# Calculated volume per atom and density for crystals that contain sulfur

For 12 crystals that contain sulfur, we calculated the volume per atom and density with PBE+D3(BJ), running VASP. Here is what came out. We did not calculate the mean atomic mass. It is simply worked out from the formula.

```
crystal	volume per atom (Å³)	mean atomic mass (u)	density (g/cm³)
ZnCuS2 (P-6m2)	18.605	48	4.3
GaInS3 (R3c)	20.044	56	4.7
Ti2NbReS8 (P3m1)	18.091	53	4.8
LuNbS6 (Pm)	19.634	58	4.9
Sn4Se3S5 (Cm)	23.662	73	5.1
Hf3TiS8 (P-3m1)	20.658	70	5.6
ZrHf3S8 (P2/m)	21.586	74	5.7
ReWMo2S8 (P3m1)	17.218	68	6.6
Hf5Se4S6 (Cm)	22.729	93	6.8
Nb2W2Te3S5 (Pm)	20.948	91	7.2
Hf2TeSe2S (P3m1)	24.518	112	7.6
WTeS (P-3m1)	20.661	114	9.2
```

Of the crystals in the table, Hf2TeSe2S has the largest volume per atom, at 24.518 Å³, and ReWMo2S8 the smallest, at 17.218 Å³. Where the volume per atom is larger, the mean atomic mass is usually higher too. A case that breaks the pattern is Sn4Se3S5 next to WTeS. Its volume per atom is larger, 23.662 Å³ compared with 20.661 Å³, and still its mean atomic mass is lower, 73 u compared with 114 u. Splitting the table, we find a mean volume per atom of 23.636 Å³ for the 3 crystals that contain selenium and 19.716 Å³ for the others. With a volume per atom of 20.658 Å³ for Hf3TiS8 and 20.661 Å³ for WTeS, the two are close, yet the mean atomic mass is 70 u for Hf3TiS8 and 114 u for WTeS.